Table of effective hole mass, band gap and effective electron mass for crystals that contain zinc

For 10 crystals that contain zinc, the effective hole mass, band gap and effective electron mass were calculated with mBJ using VASP. The results are given in the table below. These calculations were performed on structures previously relaxed with r2SCAN. The mean atomic mass column was determined from the composition alone and did not depend on the calculations.

| crystal | hole mass (mₑ) | band gap (eV) | mean atomic mass (u) | electron mass (mₑ) |
|---|---|---|---|---|
| ZnGeAsP (I2_12_12_1) | 0.22 | 1.62 | 60.98 | 0.251 |
| Zn2AlAuTe4 (I-42m) | 0.41 | 1.68 | 108.14 | 0.138 |
| CdZnS2 (P3m1) | 0.85 | 2.62 | 60.48 | 0.297 |
| Zn5Cd3O8 (Pm) | 1.07 | 1.60 | 49.51 | 0.311 |
| Mg2Zn5CdO8 (Pm) | 1.22 | 2.54 | 38.49 | 0.381 |
| MgZnCdO3 (Cmc2_1) | 1.38 | 2.73 | 41.68 | 0.392 |
| MgZn4O5 (P6_3mc) | 1.47 | 2.90 | 36.58 | 0.374 |
| Zn2PHS5 (P-1) | 1.56 | 3.16 | 35.89 | 1.508 |
| ScZnInO4 (R3m) | 2.13 | 3.34 | 41.31 | 0.400 |
| Mg2ZnO3 (P-6m2) | 2.70 | 3.88 | 27.00 | 0.440 |

In most cases, a larger effective hole mass was accompanied by a larger band gap. Compared with Zn2AlAuTe4, Zn5Cd3O8 had a larger effective hole mass (1.07 mₑ against 0.41 mₑ) but a smaller band gap (1.60 eV against 1.68 eV), contrary to the trend.